**Computed minimum optical phonon frequency and band gap for a set of crystals that contain lead**

Calculations with PW91 in VASP 6.6.1 gave the minimum optical phonon frequency and band gap of 6 crystals that contain lead, which the table reports.

```json
[
  {"crystal": "SiSn2Pb", "structure": "P-4m2", "min. optical phonon at Γ (cm⁻¹)": 34.1, "band gap (eV)": 0.0},
  {"crystal": "SrSn2PbO6", "structure": "Fm-3m", "min. optical phonon at Γ (cm⁻¹)": -184.8, "band gap (eV)": 1.1},
  {"crystal": "Li3GaPbTe4", "structure": "P-43m", "min. optical phonon at Γ (cm⁻¹)": 25.7, "band gap (eV)": 0.5},
  {"crystal": "SnPbB2O6", "structure": "R-3", "min. optical phonon at Γ (cm⁻¹)": 83.3, "band gap (eV)": 3.1},
  {"crystal": "Pb3TeSe2", "structure": "P-3m1", "min. optical phonon at Γ (cm⁻¹)": 35.7, "band gap (eV)": 0.5},
  {"crystal": "Si6SnPb", "structure": "R3m", "min. optical phonon at Γ (cm⁻¹)": 43.7, "band gap (eV)": 0.0}
]
```

The table shows no clear relation between the band gap and the minimum optical phonon frequency. Measured band gaps are usually larger than those from PW91. In the table of phonon frequencies, a negative value stands for an imaginary mode. Such a mode shows that the structure is unstable as given.